Density and mean nearest-neighbour distance for a set of crystals that contain indium

The following table gives calculated values of density and mean nearest-neighbour distance for 11 crystals that contain indium. All values were obtained with MACE-MPA-0 in MACE 0.3.16.

| crystal | structure | density (g/cm³) | mean nearest-neighbour distance (Å) |
|---|---|---|---|
| YInCu2O4 | C2/m | 5.396 | 1.9479 |
| Ca2TaInO6 | I4/m | 5.936 | 2.1052 |
| Sc8AlInN10 | P4/m | 4.713 | 2.1946 |
| InSb2BrO4 | P4/mmm | 6.500 | 2.3444 |
| In8As7P | I-42m | 5.226 | 2.6518 |
| GaIn6SbAs6 | R3m | 5.306 | 2.6542 |
| AlGa2InSb4 | R3m | 5.090 | 2.7022 |
| AlIn2Sb3 | Imm2 | 5.088 | 2.7394 |
| LiInTe2 | P3m1 | 4.638 | 2.7525 |
| GaIn2BiSb2 | Imm2 | 5.961 | 2.7963 |
| In2AuSn | P-6m2 | 9.006 | 2.9861 |

Comparing the mean nearest-neighbour distance with the density across the table reveals no consistent pattern. At the extremes of the table are In2AuSn, whose mean nearest-neighbour distance of 2.9861 Å is the largest mean nearest-neighbour distance listed, and YInCu2O4, whose mean nearest-neighbour distance of 1.9479 Å is the smallest mean nearest-neighbour distance.